# Computed ionisation energy and band gap for films that contain oxygen

Each row of the table is one of 15 films that contain oxygen. The columns give the ionisation energy and band gap. These are results of PBE calculations in GPAW 26.7.0.

| crystal | crystal structure | film | ionisation energy (eV) | band gap (eV) |
|---|---|---|---|---|
| CaMgZnO3(001) | – | 9 Å, Ca at the surface | 2.88 | 1.3 |
| ScIn3O6(0001) | – | 10 Å, Sc at the surface | 6.55 | 1.9 |
| TiO2(001) | P4_2/mnm | 5.9 Å | 6.88 | 2.7 |
| TaAlO4(110) | I4_1md | 4.6 Å | 8.05 | 3.8 |
| NbVO5(100) | Pmn2_1 | 9.3 Å | 6.75 | 1.7 |
| Mg2Zn3O5(100) | C2/m | 6.8 Å | 5.20 | 1.3 |
| MgZn2CdO4(110) | Amm2 | 7.7 Å | 5.30 | 0.6 |
| HfSnO4(010) | P2_1/m | 5.2 Å | 6.14 | 1.6 |
| LaAuO2(11-20) | R-3m | 7.8 Å | 4.36 | 2.5 |
| Mg2CdO3(010) | Immm | 9.0 Å | 5.02 | 1.8 |
| Al2O3(0001) | R-3c | 8.7 Å | 6.49 | 4.7 |
| ZnO(110) | – | 10 Å, Zn at the surface | 5.99 | 1.1 |
| AlIn2Cu3O6(100) | C2/m | 14.3 Å | 5.67 | 0.2 |
| GeSnO4(010) | P2_1/c | 9.9 Å | 7.55 | 1.0 |
| Al2CO(11-20) | P-6m2 | 8.7 Å | 5.11 | 2.2 |

There is no clear link between the band gap and the ionisation energy in this set. The mean band gap is 2.7 eV for the 4 crystals that contain aluminium. It is 1.6 eV for the others. The largest band gap in the table belongs to Al2O3(0001), at 4.7 eV. The smallest belongs to AlIn2Cu3O6(100), at 0.2 eV.